Crystals that contain indium and their volume per atom, band gap and density

This table gives volume per atom, band gap and density for 8 crystals that contain indium. The values are not measured. They were calculated with PBE+D3(BJ), using SIESTA 5.4.2. Unlike the other columns, the mean atomic mass is fixed by the formula and needs no calculation.

```json
[
  {"crystal": "In2AsN", "structure": "Pmn2_1", "volume per atom (Å³)": 21.67, "mean atomic mass (u)": 79.64, "band gap (eV)": 0.0, "density (g/cm³)": 6.10},
  {"crystal": "ZnIn4HgS8", "structure": "F-43m", "volume per atom (Å³)": 22.56, "mean atomic mass (u)": 70.12, "band gap (eV)": 1.0, "density (g/cm³)": 5.16},
  {"crystal": "GaInAsP", "structure": "Pmm2", "volume per atom (Å³)": 24.53, "mean atomic mass (u)": 72.61, "band gap (eV)": 0.3, "density (g/cm³)": 4.92},
  {"crystal": "AlGaIn2As4", "structure": "Pmm2", "volume per atom (Å³)": 25.98, "mean atomic mass (u)": 78.25, "band gap (eV)": 0.3, "density (g/cm³)": 5.00},
  {"crystal": "ZnIn2Se4", "structure": "Aem2", "volume per atom (Å³)": 27.00, "mean atomic mass (u)": 87.27, "band gap (eV)": 0.9, "density (g/cm³)": 5.37},
  {"crystal": "In3SbAsP", "structure": "Cm", "volume per atom (Å³)": 29.92, "mean atomic mass (u)": 95.35, "band gap (eV)": 0.0, "density (g/cm³)": 5.29},
  {"crystal": "ZnIn2Te2Se2", "structure": "Fmm2", "volume per atom (Å³)": 30.64, "mean atomic mass (u)": 101.17, "band gap (eV)": 0.4, "density (g/cm³)": 5.48},
  {"crystal": "InTe", "structure": "P6_3/mmc", "volume per atom (Å³)": 36.08, "mean atomic mass (u)": 121.21, "band gap (eV)": 0.3, "density (g/cm³)": 5.58}
]
```

The volume per atom is largest for InTe, at 36.08 Å³, and smallest for In2AsN, at 21.67 Å³. In general, the mean atomic mass is higher where the volume per atom is larger, although there are exceptions. Compare GaInAsP and In2AsN. GaInAsP has the larger volume per atom, 24.53 Å³ against 21.67 Å³. Its mean atomic mass, however, is lower: 72.61 u against 79.64 u.